Crystals that contain gallium: shear modulus, maximum zone-centre phonon frequency without LO shift and density

For 12 crystals that contain gallium, the shear modulus, maximum zone-centre phonon frequency without LO shift and density listed here come from calculations with PET-OMat-S+D3(BJ), carried out in UPET. One column stands apart: the mean atomic mass is read off the formula, not obtained from the calculations.

| crystal | structure | mean atomic mass (u) | shear modulus (GPa) | max. phonon at Γ, no LO shift (cm⁻¹) | density (g/cm³) |
|---|---|---|---|---|---|
| Ga2Sb2Te3S3 | Cm | 86.19 | 13 | 323.55 | 5.26 |
| Ga4Sb2AsP | I-42m | 78.54 | 36 | 323.61 | 5.21 |
| Ga2In2Sb3As | Cm | 101.16 | 24 | 228.99 | 5.56 |
| Ga4TeSe2S | P2/m | 74.56 | 17 | 306.25 | 4.92 |
| Ga4B2Sb3As3 | P3m1 | 74.21 | 27 | 550.81 | 5.48 |
| Sc4GaInN6 | C2/m | 37.37 | 115 | 658.95 | 5.53 |
| GaAlSb2 | Cm | 85.06 | 29 | 327.31 | 4.87 |
| AlGaInN3 | C2/m | 42.26 | 115 | 662.44 | 6.91 |
| Ga3Te2Se | Cm | 90.56 | 14 | 282.34 | 5.33 |
| AlGa3In4N8 | Pm | 50.47 | 74 | 735.86 | 6.25 |
| GaIn2Sb3 | Cmc2_1 | 110.77 | 22 | 207.50 | 5.60 |
| GaAlN2 | P3m1 | 31.18 | 118 | 705.84 | 4.73 |

- The highest shear modulus in the table belongs to GaAlN2, at 118 GPa, while Ga2Sb2Te3S3 sits at the other end with 13 GPa.
- There is a general trend linking the two properties. Crystals whose mean atomic mass is higher mostly have a shear modulus that is lower.
- GaIn2Sb3 and Ga2Sb2Te3S3 go against the tendency: GaIn2Sb3 has the higher mean atomic mass of the two (110.77 u against 86.19 u), while its shear modulus is higher (22 GPa against 13 GPa).
- Another counterexample comes from Ga4Sb2AsP and Ga4B2Sb3As3. Although Ga4Sb2AsP has a higher mean atomic mass (78.54 u versus 74.21 u), its shear modulus is higher than that of Ga4B2Sb3As3, at 36 GPa against 27 GPa.
- Among the 4 entries that contain nitrogen, the mean shear modulus is 106 GPa, while for the others it is 23 GPa.